### Calculated maximum shift of a host atom and outward shift of the neighbours of point defects in crystals that contain aluminium

Listed are 9 point defects in crystals that contain aluminium with their maximum shift of a host atom and outward shift of the neighbours, as calculated with PET-MAD-S 1.6 in UPET 0.3.1.

```json
[
  {"crystal": "Al4CuRu", "crystal structure": "P4/mmm", "defect": "Ru-on-Al antisite, cell of 24 atoms", "max. shift of a host atom (Å)": 0.520, "mean outward shift of neighbours (Å)": -0.149},
  {"crystal": "Al6Fe", "crystal structure": "Cmcm", "defect": "Fe vacancy, cell of 27 atoms", "max. shift of a host atom (Å)": 0.186, "mean outward shift of neighbours (Å)": -0.011},
  {"crystal": "Al2GaAs2P", "crystal structure": "P3m1", "defect": "Al-on-P antisite, cell of 24 atoms", "max. shift of a host atom (Å)": 0.141, "mean outward shift of neighbours (Å)": 0.124},
  {"crystal": "AlIn2SbP2", "crystal structure": "P-3m1", "defect": "Al vacancy, cell of 23 atoms", "max. shift of a host atom (Å)": 0.138, "mean outward shift of neighbours (Å)": 0.138},
  {"crystal": "Sc3AlCu2", "crystal structure": "P4/mmm", "defect": "Al-on-Cu antisite, cell of 24 atoms", "max. shift of a host atom (Å)": 0.110, "mean outward shift of neighbours (Å)": 0.056},
  {"crystal": "Sc2Al3Pd3", "crystal structure": "P-4m2", "defect": "Al-on-Sc antisite (next to 4 Al and 8 Pd), cell of 32 atoms", "max. shift of a host atom (Å)": 0.095, "mean outward shift of neighbours (Å)": -0.063},
  {"crystal": "TiNb3Al2C2", "crystal structure": "P3m1", "defect": "Ti vacancy, cell of 31 atoms", "max. shift of a host atom (Å)": 0.084, "mean outward shift of neighbours (Å)": 0.056},
  {"crystal": "Al", "crystal structure": "P6_3/mmc", "defect": "Al vacancy (site 1 of 2), cell of 35 atoms", "max. shift of a host atom (Å)": 0.049, "mean outward shift of neighbours (Å)": -0.038},
  {"crystal": "ScAlN2", "crystal structure": "C2/m", "defect": "N vacancy, +1% biaxial strain in the (11-20) plane, cell of 35 atoms", "max. shift of a host atom (Å)": 0.035, "mean outward shift of neighbours (Å)": 0.017}
]
```

Maximum shift of a host atom and outward shift of the neighbours are not clearly related in these crystals. The Ru-on-Al antisite in Al4CuRu has the smallest outward shift of the neighbours (-0.149 Å), and the Al vacancy in AlIn2SbP2 the largest (0.138 Å).